Each row gives the surface energy and mean nearest-neighbour distance of one of 12 films with (100) faces, as calculated with PET-OMAD-S in UPET 0.3.1.

| crystal | crystal structure | film | surface energy (J/m²) | mean nearest-neighbour distance (Å) |
|---|---|---|---|---|
| Ta5NbC6(100) | C2/m | 9.4 Å | 3.475 | 2.16 |
| TaMo(100) | Cmmm | 11.2 Å | 3.358 | 2.69 |
| Hf4CuAu(100) | C2/m | 22.9 Å | 2.416 | 2.82 |
| WMo3N2(100) | Imm2 | 4.2 Å | 2.092 | 2.06 |
| ZrTiSi2(100) | Pmn2_1 | 5.5 Å | 2.018 | 2.49 |
| WO2(100) | rutile | 10.0 Å | 1.664 | 1.93 |
| AlAg8(100) | I4/mmm | 12.8 Å | 1.233 | 2.78 |
| ZnAl4Pd(100) | I422 | 9.3 Å | 1.167 | 2.53 |
| Ga3AsP2(100) | Imm2 | 7.8 Å | 0.791 | 2.35 |
| Te(100) | Cmmm | 4.5 Å | 0.501 | 2.86 |
| CuBiTeO(100) | P4/nmm | 6.0 Å | 0.491 | 2.36 |
| In5Sb2As3(100) | I-4m2 | 8.9 Å | 0.460 | 2.68 |

Here mean nearest-neighbour distance and surface energy vary without a clear connection. Nearly equal mean nearest-neighbour distance does not mean nearly equal surface energy. For TaMo(100) and In5Sb2As3(100) the mean nearest-neighbour distance is 2.69 Å and 2.68 Å, the surface energy 3.358 J/m² and 0.460 J/m². Mean nearest-neighbour distance ranges from 1.93 Å for WO2(100) to 2.86 Å for Te(100).